For each of 9 crystals that contain indium, the table gives the Young's modulus, formation energy and elastic constant C44 as calculated with PET-OMAD-S in UPET 0.3.1.

| crystal | Young's modulus (GPa) | formation energy (eV/atom) | C44 (GPa) |
|---|---|---|---|
| Ga4In3As7 (R3m) | 76 | -0.2367 | 26 |
| InAuPdSb (P3m1) | 69 | -0.3193 | 39 |
| Al4InSb5 (R3m) | 69 | -0.1006 | 23 |
| In3B4Sb4As3 (R3m) | 65 | 0.3137 | 19 |
| Al2Ga2InSb5 (R3m) | 64 | -0.1004 | 22 |
| In3Te2S (P-3m1) | 46 | -0.3317 | 20 |
| VZn2InAs4 (I-4) | 45 | -0.0198 | 18 |
| SrMg2AlIn (I4mm) | 39 | -0.2193 | 30 |
| LiInTe2 (I-42d) | 31 | -0.5803 | 16 |

In this set, In3B4Sb4As3 has the highest formation energy and LiInTe2 the lowest formation energy, with values of 0.3137 eV/atom and -0.5803 eV/atom. The Young's modulus does not follow the formation energy in any clear way here. Crystals that contain arsenic (3 of them) average 0.0191 eV/atom in formation energy, while the others average -0.2753 eV/atom. Not all of these crystals are known to be makeable, and some exist only on paper. Calculations like these do not settle that.